Calculated band gap, density and formation energy of crystals of space group Pmc2_1 that contain selenium

For 9 crystals of space group Pmc2_1 that contain selenium, the band gap, density and formation energy given below were calculated at the PBEsol level using VASP. The mean atomic mass column follows from the formulas and is not an outcome of the calculations.

| crystal | band gap (eV) | density (g/cm³) | mean atomic mass (u) | formation energy (eV/atom) |
|---|---|---|---|---|
| CuAgP2Se2 | 0.00 | 5.274 | 65.22 | −0.07 |
| Hg2SeS | 0.00 | 7.807 | 128.05 | −0.18 |
| TaVSe5 | 0.00 | 6.234 | 89.54 | −0.33 |
| Cd2SeS | 0.76 | 5.266 | 83.96 | −0.59 |
| ZnCdSe2 | 0.77 | 5.535 | 83.93 | −0.60 |
| Zn2SeS | 1.62 | 4.830 | 60.45 | −0.73 |
| MgCdSe2 | 1.50 | 4.502 | 73.66 | −0.89 |
| MgZnSe2 | 1.81 | 4.235 | 61.91 | −0.93 |
| Ti2SeS | 0.00 | 5.431 | 51.69 | −1.35 |

In the series Zn2SeS 1.62 eV, Cd2SeS 0.76 eV, Hg2SeS 0.00 eV, where one element moves down its group, the band gap falls at each step. The table shows band gap and density moving in opposite directions: where the band gap is larger, the density is mostly lower. The tendency does not hold for ZnCdSe2 and CuAgP2Se2. Although ZnCdSe2 has a larger band gap (0.77 eV, against 0.00 eV for CuAgP2Se2), its density of 5.535 g/cm³ is higher than the 5.274 g/cm³ of CuAgP2Se2.